Mean nearest-neighbour distance, work function and surface energy in a set of films that contain cobalt

Listed below are 20 films that contain cobalt together with their mean nearest-neighbour distance, work function and surface energy, as obtained from calculations with PBE in the unnamed code.

| crystal | crystal structure | film | mean nearest-neighbour distance (Å) | work function (eV) | surface energy (J/m²) |
|---|---|---|---|---|---|
| CoAgO2(11-20) | P6_3/mmc | 7.2 Å | 1.93 | 4.5 | 1.29 |
| CoP2(010) | P2_1/c | 8.3 Å | 2.17 | 5.2 | 1.63 |
| CrCoSi2(001) | P2_1 | 13.7 Å | 2.32 | 3.9 | 2.10 |
| CoNiSi3Ge(11-20) | R3m | 7.7 Å | 2.34 | 4.9 | 1.28 |
| CoIrSi2(001) | P2_1 | 13.9 Å | 2.36 | 4.6 | 1.47 |
| CoIrSiGe(100) | P2_1 | 9.4 Å | 2.39 | 4.6 | 1.16 |
| CoNi2Pd(010) | C2/m | 3.9 Å | 2.40 | 4.5 | 1.97 |
| FeCoNi(11-20) | P3m1 | 5.0 Å | 2.40 | 4.3 | 2.28 |
| FeCo(11-20) | R-3m | 6.3 Å | 2.43 | 4.2 | 2.38 |
| MnCo2Ni(110) | Pmm2 | 6.1 Å | 2.43 | 4.7 | 1.99 |
| Fe3Co2Pt(100) | P2/m | 6.3 Å | 2.44 | 4.9 | 1.76 |
| Al3CoNiPt(110) | C2/m | 9.7 Å | 2.44 | 4.5 | 1.56 |
| Al5CoNi4(110) | P4/m | 13.7 Å | 2.46 | 4.3 | 2.07 |
| Al2Co(001) | I4/mmm | 12.4 Å | 2.50 | 3.1 | 1.66 |
| FeCoPd2(110) | Pmmm | 4.4 Å | 2.50 | 4.9 | 1.55 |
| CoAg(11-20) | R-3m | 6.8 Å | 2.51 | 4.3 | 1.06 |
| Al2CoRu(110) | Heusler | 4.2 Å | 2.52 | 4.8 | 2.34 |
| BaMnCoGe2(010) | Fdd2 | 5.3 Å | 2.57 | 2.7 | 0.90 |
| Hf3CoPd2Ge3(010) | Amm2 | 11.8 Å | 2.60 | 3.7 | 1.93 |
| CoAgSn2(010) | Pmn2_1 | 20.7 Å | 2.66 | 4.5 | 0.55 |

Of all crystals listed, FeCo(11-20) shows the highest surface energy (2.38 J/m²). At the other end of the range stands CoAgSn2(010), with 0.55 J/m². Within this set, the mean nearest-neighbour distance shows no evident dependence on the surface energy. The crystals CoAgO2(11-20) and CoNiSi3Ge(11-20) have nearly the same surface energy (1.29 J/m² and 1.28 J/m²) but clearly different values of mean nearest-neighbour distance (1.93 Å and 2.34 Å).